Crystals of three elements: density, shear modulus, minimum optical phonon frequency and volume per atom

I ran PET-OMAD-S calculations in UPET for 14 crystals of three elements. The table gives their density, shear modulus, minimum optical phonon frequency and volume per atom.

```
crystal            density (g/cm³)  shear modulus (GPa)  min. optical phonon at Γ (cm⁻¹)  volume per atom (Å³)
TiNbC2 (P4/mmm)               6.52                159.4                           248.56                 10.49
Ta4NbC5 (C2/m)               13.28                153.4                            87.43                 10.96
AlW4C3 (P6_3/mmc)            13.96                 99.6                            32.28                 11.87
Zr6CN5 (C2/m)                 7.29                138.3                           162.10                 11.94
YInN2 (R-3m)                  7.20                 83.9                           120.05                 13.36
Al6Cu3Ir (P3m1)               6.10                 64.6                            78.70                 14.84
TiNbAl6 (Cmmm)                4.02                 87.7                           117.50                 15.64
Ta2NbGe6 (C222)              10.38                105.4                           101.60                 15.83
Mg2PdPt (C2/m)                9.13                 38.0                            88.34                 15.91
AlGa3P4 (P-43m)               3.70                 44.4                            92.57                 20.20
MgTiSe3 (R-3)                 4.74                 25.6                            68.45                 21.64
In7CuAu4 (P-43m)             10.26                  9.9                            29.23                 22.32
In7BAs8 (Pmm2)                5.62                 25.1                            34.02                 26.13
Al4Sb3As (I-42m)              4.15                 30.6                            70.51                 27.43
```

TiNbC2 comes out with the highest shear modulus, 159.4 GPa. At the other end is In7CuAu4, with 9.9 GPa. Volume per atom and shear modulus mostly move in opposite directions. Where the volume per atom is larger, the shear modulus is usually lower.

Compare Ta2NbGe6 with YInN2. Ta2NbGe6 has the larger volume per atom of the two, 15.83 Å³ against 13.36 Å³. Its shear modulus is still higher, 105.4 GPa against 83.9 GPa. Likewise, Al4Sb3As and In7CuAu4 do not follow it. For volume per atom, Al4Sb3As comes out at 27.43 Å³ and In7CuAu4 at 22.32 Å³, so Al4Sb3As has the larger volume per atom. For shear modulus, Al4Sb3As gives 30.6 GPa and In7CuAu4 gives 9.9 GPa, so the shear modulus of Al4Sb3As is higher.